# Change in volume per atom, distance to the site's neighbours and density of states near the Fermi level of point defects in crystals that contain zirconium

We calculated the change in volume per atom, distance to the site's neighbours and density of states near the Fermi level of 8 point defects in crystals that contain zirconium with r2SCAN in VASP, and the results are listed below.

\begin{tabular}{lrrrrr}
\hline
crystal & crystal structure & defect & change in volume (\%) & mean distance to neighbours (Å) & DOS within 0.4 eV of the Fermi level (states/eV per atom) \\
\hline
ZrHfV4 & F-43m & W-doped, cell of 24 atoms & -1.59 & 2.99 & 1.76 \\
ZrW2 & cubic Laves & V-doped, cell of 24 atoms & -0.69 & 2.67 & 0.49 \\
ZrAg & R-3m & Sc-doped, cell of 32 atoms & 0.31 & 3.07 & 0.92 \\
Zr3VC4 & Pm-3m & Ta-doped, cell of 32 atoms & 0.80 & 2.31 & 0.33 \\
ZrHfN2 & Pmma & 12.5\% Pb & 2.89 & 2.51 & 0.24 \\
ZrHf3N4 & Pm-3m & S-doped, cell of 32 atoms & 3.16 & 2.47 & 0.30 \\
Zr2Al4C5 & R-3m & 25\% In & 5.79 & 2.27 & 0.13 \\
Zr2Hf5N7 & R-3m & 20\% Pb & 13.75 & 3.10 & 0.19 \\
\hline
\end{tabular}

The change in volume per atom ranges from -1.59 % for W-doped ZrHfV4 up to 13.75 % for Zr2Hf5N7 with 20% Pb. A larger change in volume per atom mostly goes with a lower density of states near the Fermi level in this table, although the trend is not strict. Sc-doped ZrAg goes against this: its change in volume per atom is larger than that of V-doped ZrW2 (0.31 % against -0.69 %), yet its density of states near the Fermi level is higher (0.92 states/eV per atom against 0.49 states/eV per atom). Taking the 3 crystals that contain nitrogen on their own, their change in volume per atom averages 6.60 %. For the remaining crystals the mean is 0.92 %.